### Calculated effective electron mass and minimum direct gap for crystals that contain silicon

For 14 crystals that contain silicon we calculated effective electron mass and minimum direct gap with PBEsol, using VASP, and collected the results in the table. All structures used here come from a prior relaxation with PBE.

```
crystal    structure  electron mass (mₑ)  minimum direct gap (eV)
Zn2SiSnO6         R3               0.227                      1.8
TiSiO4        I4_1md               1.876                      1.5
Si4SnC5         P3m1               0.328                      2.3
SiGeO4        C222_1               0.538                      4.0
SiO2        P4_12_12               0.544                      5.5
Si3GeO8           C2               0.620                      4.4
TiSiO4          Cmmm               0.806                      1.0
In2Si2O7        C2/m               0.343                      2.6
Si2CO6          C222               0.539                      5.8
Ag2SiO3         Cmcm               0.641                      1.0
Si2GeSnO8         Pm               0.298                      2.0
Y2Si2O7         C2/m               0.512                      4.7
SiSnC2        P6_3mc               0.311                      2.0
SnSiO4         F-43m               0.473                      2.8
```

Sorting the crystals by minimum direct gap leaves the effective electron masses without a clear trend. Of the crystals in the table, 5 contain tin. Their mean effective electron mass is 0.327 mₑ, and that of the others is 0.713 mₑ.